# Lattice parameter a and minimum direct gap of crystals of space group R3m that contain selenium

Below are calculated values of lattice parameter a and minimum direct gap for 10 crystals of space group R3m that contain selenium. The calculations used r2SCAN+D3(BJ)-ATM in the unnamed plane-wave code. The mean atomic mass needs no calculation. The formula fixes it.

| crystal | mean atomic mass (u) | a (Å) | minimum direct gap (eV) |
|---|---|---|---|
| WSe2 | 113.9 | 3.3046 | 1.690 |
| MoTeSe | 100.8 | 3.4265 | 1.372 |
| GaSe | 74.3 | 3.7588 | 1.479 |
| Zn5Se2S3 | 58.1 | 3.8713 | 2.129 |
| GaInSe2 | 85.6 | 3.8839 | 0.922 |
| Ga2TeSe | 86.5 | 3.9261 | 0.923 |
| InSe | 96.9 | 4.0272 | 0.839 |
| ZnCdSe2 | 83.9 | 4.1389 | 1.229 |
| Zn5Te4Se | 91.6 | 4.2464 | 1.205 |
| Cd5Te4Se | 115.1 | 4.5578 | 0.860 |

The lattice parameter a tends to fall as the minimum direct gap rises. Some crystals do not follow this. ZnCdSe2 and GaInSe2 do not fit the tendency. The minimum direct gap is 1.229 eV for ZnCdSe2 and 0.922 eV for GaInSe2. The lattice parameter a is 4.1389 Å for ZnCdSe2 and 3.8839 Å for GaInSe2, so the lattice parameter a of ZnCdSe2 is larger.